# Computed densities of states near the Fermi level of crystals of three elements

Using GPAW and MS2, the densities of states near the Fermi level were calculated for 9 crystals of three elements. The results are tabulated below. Structural relaxation was carried out beforehand with r2SCAN, and the resulting structures were used without further change. Of the quantities listed, the mean atomic mass is the one determined by the formula and not by the calculations.

```json
[
  {"crystal": "PtIrW2 (Pmm2)", "mean atomic mass (u)": 189, "DOS within 0.2 eV of the Fermi level (states/eV per atom)": 0.474},
  {"crystal": "SrPt6B2 (P6/mmm)", "mean atomic mass (u)": 142, "DOS within 0.2 eV of the Fermi level (states/eV per atom)": 0.277},
  {"crystal": "BaCuTe2 (P4/nmm)", "mean atomic mass (u)": 114, "DOS within 0.2 eV of the Fermi level (states/eV per atom)": 0.222},
  {"crystal": "Hf2Si3Ge (C2)", "mean atomic mass (u)": 86, "DOS within 0.2 eV of the Fermi level (states/eV per atom)": 0.295},
  {"crystal": "Y3TlP4 (Pm-3m)", "mean atomic mass (u)": 74, "DOS within 0.2 eV of the Fermi level (states/eV per atom)": 0.190},
  {"crystal": "TiBiO3 (R-3c)", "mean atomic mass (u)": 61, "DOS within 0.2 eV of the Fermi level (states/eV per atom)": 0.392},
  {"crystal": "CsAgF3 (I4/mcm)", "mean atomic mass (u)": 60, "DOS within 0.2 eV of the Fermi level (states/eV per atom)": 0.219},
  {"crystal": "Zr2Si3Ge (C2)", "mean atomic mass (u)": 57, "DOS within 0.2 eV of the Fermi level (states/eV per atom)": 0.321},
  {"crystal": "Ti2Si3Ge (C2)", "mean atomic mass (u)": 42, "DOS within 0.2 eV of the Fermi level (states/eV per atom)": 0.354}
]
```

The density of states near the Fermi level and the mean atomic mass appear to be unrelated for the crystals considered here. A consistent decrease of the density of states near the Fermi level is seen down the group: Ti2Si3Ge 0.354 states/eV per atom, Zr2Si3Ge 0.321 states/eV per atom, Hf2Si3Ge 0.295 states/eV per atom.